For this table we took 8 crystals of three elements and ran MACE-MPA-0 calculations in MACE 0.3.16 to get their volume per atom and elastic constant C44. Unlike the other columns, the mean atomic mass needed no calculation, since the formula fixed it.

\begin{tabular}{lrrr}
\hline
crystal & volume per atom (Å³) & mean atomic mass (u) & C44 (GPa) \\
\hline
In4As3N (P-43m) & 25.407 & 87 & 23 \\
AlAuS2 (R-3m) & 19.903 & 72 & 18 \\
ZnCo2Se4 (spinel) & 19.091 & 71 & 44 \\
NiPdGe (P3m1) & 14.314 & 79 & 24 \\
TiCoCu2 (P4mm) & 12.677 & 58 & 68 \\
CoCuRu (I4mm) & 12.260 & 75 & 109 \\
FeCoNi2 (F-43m) & 11.330 & 58 & 156 \\
MnP2O6 (P-31m) & 9.609 & 24 & 55 \\
\hline
\end{tabular}

On the whole, elastic constant C44 and volume per atom pulled in opposite directions here. Where the elastic constant C44 was higher, the volume per atom was mostly smaller. One exception was CoCuRu against MnP2O6. CoCuRu had the higher elastic constant C44 (109 GPa against 55 GPa), yet its volume per atom was larger, 12.260 Å³ against 9.609 Å³.